Listed below are 11 crystals that contain nitrogen together with their effective hole mass and effective electron mass, each obtained from an LDA calculation in CP2K. Structural relaxation was carried out separately, with PBEsol, before the present calculations were run.

```json
[
  {"crystal": "Ga2InN3", "structure": "Cmc2_1", "hole mass (mₑ)": 0.31, "electron mass (mₑ)": 0.112},
  {"crystal": "AlGa3In2N6", "structure": "P31m", "hole mass (mₑ)": 0.38, "electron mass (mₑ)": 0.143},
  {"crystal": "InBN2", "structure": "P-4m2", "hole mass (mₑ)": 0.32, "electron mass (mₑ)": 0.180},
  {"crystal": "AlGa2N3", "structure": "Cmc2_1", "hole mass (mₑ)": 0.54, "electron mass (mₑ)": 0.232},
  {"crystal": "Sc3Al2InN6", "structure": "C2/m", "hole mass (mₑ)": 0.29, "electron mass (mₑ)": 0.254},
  {"crystal": "Sc3In2N5", "structure": "I4/mmm", "hole mass (mₑ)": 0.51, "electron mass (mₑ)": 0.281},
  {"crystal": "YSc2Al3N6", "structure": "C2", "hole mass (mₑ)": 0.42, "electron mass (mₑ)": 0.340},
  {"crystal": "Ge2SiN4", "structure": "P2_1/m", "hole mass (mₑ)": 1.31, "electron mass (mₑ)": 0.379},
  {"crystal": "B6PN5", "structure": "P31m", "hole mass (mₑ)": 0.67, "electron mass (mₑ)": 0.393},
  {"crystal": "Y2Sc2GaInN6", "structure": "C2", "hole mass (mₑ)": 0.62, "electron mass (mₑ)": 0.411},
  {"crystal": "Al2InB2N5", "structure": "R3m", "hole mass (mₑ)": 0.69, "electron mass (mₑ)": 0.524}
]
```

At 0.524 mₑ, the effective electron mass of Al2InB2N5 exceeds that of every other entry, and at 0.112 mₑ, the effective electron mass of Ga2InN3 is below all the rest. On balance, a larger effective hole mass goes with a larger effective electron mass in this set. One departure from the trend involves AlGa3In2N6 and Sc3Al2InN6. The effective hole mass is 0.38 mₑ for AlGa3In2N6 and 0.29 mₑ for Sc3Al2InN6, whereas the effective electron mass is 0.143 mₑ and 0.254 mₑ respectively, so the effective electron mass of AlGa3In2N6 is smaller despite its larger effective hole mass. The comparison of AlGa2N3 with YSc2Al3N6 gives a further counter-example. The effective hole mass of AlGa2N3 is larger (0.54 mₑ versus 0.42 mₑ), yet its effective electron mass is smaller, at 0.232 mₑ as opposed to 0.340 mₑ. The 4 crystals that contain gallium have a mean effective electron mass of 0.225 mₑ, against 0.336 mₑ for the rest.